Computed change in volume per atom, distance to the site's neighbours and substitution energy across point defects in crystals that contain silicon

The following table gathers 10 point defects in crystals that contain silicon, together with their change in volume per atom, distance to the site's neighbours and substitution energy as calculated at the MACE-MPA-0 level in MACE 0.3.16.

```
crystal,crystal structure,defect,change in volume (%),mean distance to neighbours (Å),substitution energy (eV)
Si5Pb,P3m1,"Al-doped, cell of 24 atoms",-2.99,2.4384,-1.019
ZrTiSi4,Amm2,"Ni-doped, cell of 30 atoms",-0.42,2.6419,0.129
SiGe3Sn2,P3m1,"In-doped, cell of 36 atoms",-0.27,2.7843,0.062
ZnSiN2,R3m,"O-doped, cell of 28 atoms",0.08,1.6542,-2.713
Pt2Si,P31m,"Au-doped, cell of 27 atoms",0.51,2.8725,0.757
WSi2,I4/mmm,"Ta-doped, cell of 27 atoms",0.51,2.6347,-0.150
ZrSiS,P4/nmm,"Se-doped, cell of 24 atoms",1.21,2.7263,0.505
Si5Ge3,Pm,"Sb-doped, cell of 32 atoms",1.27,2.6103,0.462
Si5Sn,P3m1,"Mg-doped, cell of 24 atoms",2.57,2.6093,0.905
TaSiC2,P3m1,"P-doped, cell of 32 atoms",2.78,2.3445,0.297
```

As a rule, though not without exceptions, the crystals whose substitution energy is higher are also those whose change in volume per atom is larger. You can see an exception in Au-doped Pt2Si and P-doped TaSiC2: Au-doped Pt2Si has the higher substitution energy of the two, 0.757 eV compared with 0.297 eV, and still its change in volume per atom (0.51 %) is smaller than that of P-doped TaSiC2 (2.78 %). The substitution energy is highest for Mg-doped Si5Sn, at 0.905 eV, and lowest for O-doped ZnSiN2, at -2.713 eV.

All defects here are neutral, and their energies refer to atoms exchanged with the pure elements.